Minimum direct gaps for a set of crystals of space group I-4m2

The table lists the minimum direct gaps of 10 crystals of space group I-4m2, calculated with MS2 in VASP. Structural relaxation was carried out earlier with a separate method, PBEsol. The calculations do not provide the mean atomic mass. It is obtained from the formula of each crystal.

| crystal | minimum direct gap (eV) | mean atomic mass (u) |
|---|---|---|
| Mg4SbI2N | 0.338 | 60.8 |
| AlIn2Sb3 | 0.612 | 103.7 |
| Mg4SbNCl2 | 1.036 | 38.0 |
| ZnCd2SeS2 | 1.416 | 72.2 |
| BaSrCu4O4 | 1.712 | 54.3 |
| BaCaCu4O4 | 1.744 | 49.6 |
| Al5As4P | 1.913 | 46.6 |
| KLiZnS2 | 3.115 | 35.1 |
| HfSi2SnO8 | 3.335 | 40.1 |
| ZrHfSi2O8 | 5.552 | 37.8 |

There is a tendency for the mean atomic mass to be lower where the minimum direct gap is larger. A departure from this pattern appears for BaCaCu4O4 and Mg4SbNCl2. The minimum direct gap is larger for BaCaCu4O4 (1.744 eV) than for Mg4SbNCl2 (1.036 eV), yet the mean atomic mass is higher for BaCaCu4O4 (49.6 u) than for Mg4SbNCl2 (38.0 u). For the 3 crystals that contain antimony, the mean minimum direct gap is 0.662 eV. The remaining crystals average 2.684 eV.